Calculated bulk modulus, elastic constant C44 and transverse speed of sound for crystals that contain tin

This file covers 11 crystals that contain tin. Their bulk modulus, elastic constant C44 and transverse speed of sound are results of calculations with PET-OMAD-S in UPET, not measured values. The mean atomic mass is not a calculated result. It follows directly from the chemical formula.

<table>
<tr><th>crystal</th><th>structure</th><th>bulk modulus (GPa)</th><th>C44 (GPa)</th><th>mean atomic mass (u)</th><th>transverse speed of sound (km/s)</th></tr>
<tr><td>CaTl2Sn</td><td>P4/mmm</td><td>40.8</td><td>19</td><td>141.89</td><td>1.34</td></tr>
<tr><td>AuPdSnSb</td><td>P3m1</td><td>98.6</td><td>31</td><td>135.97</td><td>1.59</td></tr>
<tr><td>ZnSnSb2</td><td>I-42d</td><td>43.9</td><td>27</td><td>106.90</td><td>1.89</td></tr>
<tr><td>MgAgSn</td><td>half-Heusler</td><td>60.1</td><td>24</td><td>83.63</td><td>1.72</td></tr>
<tr><td>Ge7Sn</td><td>P-43m</td><td>59.1</td><td>42</td><td>78.39</td><td>2.51</td></tr>
<tr><td>Ge9Sn</td><td>R3m</td><td>58.9</td><td>29</td><td>77.24</td><td>2.51</td></tr>
<tr><td>Si5Ge4Sn3</td><td>P3m1</td><td>63.4</td><td>26</td><td>65.59</td><td>2.65</td></tr>
<tr><td>AlSnBrN2</td><td>I-4m2</td><td>117.7</td><td>61</td><td>50.72</td><td>3.33</td></tr>
<tr><td>Si7GeSn2</td><td>R3m</td><td>70.6</td><td>30</td><td>50.66</td><td>3.09</td></tr>
<tr><td>SiGe4SnN8</td><td>R3m</td><td>231.6</td><td>132</td><td>39.24</td><td>4.95</td></tr>
<tr><td>Si14GeSn</td><td>P-42m</td><td>82.1</td><td>56</td><td>36.53</td><td>3.95</td></tr>
</table>

A higher bulk modulus goes, for most of the crystals, with a higher elastic constant C44. One case that departs from this is MgAgSn, whose bulk modulus of 60.1 GPa exceeds the 43.9 GPa of ZnSnSb2, while its elastic constant C44 of 24 GPa is lower than the 27 GPa of ZnSnSb2. Of the crystals listed, SiGe4SnN8 has the highest elastic constant C44 (132 GPa) and CaTl2Sn the lowest (19 GPa). Of the crystals listed, 4 contain silicon. Their mean elastic constant C44 is 61 GPa, against 33 GPa for the remainder.